Calculated minimum direct gaps of crystals of space group I-4

Listed below are 12 crystals of space group I-4 with their minimum direct gaps, as computed with TASK in VASP. The crystal structures were relaxed beforehand with r2SCAN, a different method from the one used for these values. The column of mean atomic mass depends only on the formula of each crystal, not on the calculations.

| crystal | minimum direct gap (eV) | mean atomic mass (u) |
|---|---|---|
| ZnCu2GeS4 | 1.50 | 49 |
| YV2GaO8 | 2.68 | 32 |
| YV2AlO8 | 2.84 | 29 |
| YScV2O8 | 3.28 | 30 |
| MoSnS4 | 0.35 | 57 |
| Cu2ZnSnS4 | 0.87 | 55 |
| AlPS4 | 3.68 | 31 |
| YV2InO8 | 2.89 | 36 |
| Cd2GeSnAs4 | 0.45 | 89 |
| ZrSnS4 | 2.36 | 56 |
| Zn2GeSnAs4 | 0.95 | 78 |
| AlPSe4 | 2.60 | 62 |

The minimum direct gap ranges from 0.35 eV for MoSnS4 to 3.68 eV for AlPS4. The minimum direct gap tends to fall as the mean atomic mass rises across the table. AlPSe4 departs from this tendency: its mean atomic mass is higher than that of Cu2ZnSnS4 (62 u against 55 u), yet its minimum direct gap is larger (2.60 eV against 0.87 eV).